We compute the maximum zone-centre phonon frequency without LO shift, volume per atom and minimum optical phonon frequency of 8 crystals that contain iron with PET-OMat-S+D3(BJ), using UPET 0.3.1, and collect the results in the table.

| crystal | structure | max. phonon at Γ, no LO shift (cm⁻¹) | volume per atom (Å³) | min. optical phonon at Γ (cm⁻¹) |
|---|---|---|---|---|
| TaFeSb | half-Heusler | 276.4 | 17.057 | 184.10 |
| FeTeS | Pmn2_1 | 354.5 | 16.758 | 115.09 |
| K2MgFeF6 | C2/m | 453.5 | 13.779 | 97.77 |
| BaHfFe2O6 | R3 | 659.2 | 12.603 | 116.95 |
| NaFeN | P6_3mc | 632.1 | 12.538 | 54.78 |
| LaFe2BiO6 | R3 | 671.7 | 12.404 | 91.32 |
| Fe2Si3 | P-4c2 | 527.8 | 11.634 | −27.84 |
| FeB2 | Pnma | 964.3 | 7.047 | 222.07 |

Of all entries, TaFeSb has the largest volume per atom, at 17.057 Å³, and FeB2 has the smallest, at 7.047 Å³. Where the volume per atom is larger, the maximum zone-centre phonon frequency without LO shift is usually lower. An exception is BaHfFe2O6, whose volume per atom of 12.603 Å³ is larger than that of Fe2Si3 (11.634 Å³), while its maximum zone-centre phonon frequency without LO shift, 659.2 cm⁻¹, is higher than that of Fe2Si3, 527.8 cm⁻¹.

Negative numbers in the phonon table mark imaginary frequencies. Where one appears, the structure is not stable in the form given.